The table below lists maximum shift of a host atom, defect formation energy and gap between filled and empty levels for 8 point defects in crystals that contain nitrogen. All values were calculated with r2SCAN in VASP 6.6.1.

| crystal | crystal structure | defect | max. shift of a host atom (Å) | defect formation energy (eV) | gap between filled and empty levels (eV) |
|---|---|---|---|---|---|
| SiGe4SnN8 | C2/m | Si-on-Ge antisite (6-fold site), cell of 28 atoms | 0.072 | −2.3 | 1.94 |
| GaBN2 | P3m1 | B-on-Ga antisite, cell of 36 atoms | 0.223 | −1.6 | 3.83 |
| ZnGeN2 | R3m | Ge-on-Zn antisite, cell of 28 atoms | 0.107 | 1.5 | 0.00 |
| V2SiS2N2 | P-6m2 | S vacancy, cell of 27 atoms | 0.376 | 2.3 | 0.00 |
| B3P2N | Imm2 | B-on-P antisite, cell of 30 atoms | 0.193 | 2.5 | 0.35 |
| ScInN2 | Pmm2 | N vacancy (site 2 of 6), cell of 23 atoms | 0.120 | 3.5 | 0.00 |
| Si5SnN8 | Pm | Sn interstitial, cell of 29 atoms | 0.932 | 5.0 | 1.84 |
| Na3BN2 | P2_1/c | B vacancy, cell of 23 atoms | 1.687 | 5.1 | 0.17 |

- Crystals with a larger maximum shift of a host atom mostly have a higher defect formation energy as well. It is a tendency, not a strict rule.
- The B-on-Ga antisite in GaBN2 is one case that doesn't fit. Its maximum shift of a host atom of 0.223 Å is larger than the 0.120 Å of the N vacancy in ScInN2. Its defect formation energy of −1.6 eV is lower than the 3.5 eV of the N vacancy in ScInN2.
- For maximum shift of a host atom, the B vacancy in Na3BN2 is at the top with 1.687 Å. The Si-on-Ge antisite in SiGe4SnN8 is at the bottom with 0.072 Å.

Each defect is neutral. Its energy is for atoms exchanged with the pure elements.